I used the unnamed code with PBEsol to calculate the transverse speed of sound, band gap and longitudinal speed of sound of the 10 crystals of space group Pm that contain carbon in this table.

```
crystal   transverse speed of sound (km/s)  band gap (eV)  longitudinal speed of sound (km/s)
Ta2WCN2                               3.56           0.00                               6.298
Si7C                                  5.07           0.00                               8.713
Ta2NbCN2                              3.79           0.00                               6.677
Ta2VCN2                               3.69           0.00                               6.573
Si3CN4                                5.77           0.79                               9.652
Si7PbC8                               5.78           0.85                               9.374
Si7SnC8                               6.48           1.41                              10.463
ZrSi7C8                               5.71           1.50                              10.001
HfSi7C8                               5.31           1.69                               9.159
Si7GeC8                               7.08           1.90                              11.283
```

The band gap drops steadily down the group: Si7GeC8 1.90 eV, Si7SnC8 1.41 eV, Si7PbC8 0.85 eV. Sorting by longitudinal speed of sound roughly sorts by band gap too, since higher longitudinal speeds of sound tend to come with larger band gaps. I note Si3CN4 against HfSi7C8 as an exception: the longitudinal speed of sound is 9.652 km/s vs. 9.159 km/s, so the longitudinal speed of sound of Si3CN4 is higher, while its band gap, 0.79 eV, is smaller than the 1.69 eV I get for HfSi7C8. The 3 crystals that contain tantalum have a mean band gap of 0.00 eV, the others one of 1.16 eV.

Calculations of this kind leave open whether all these crystals can be made. Some of them exist only on paper.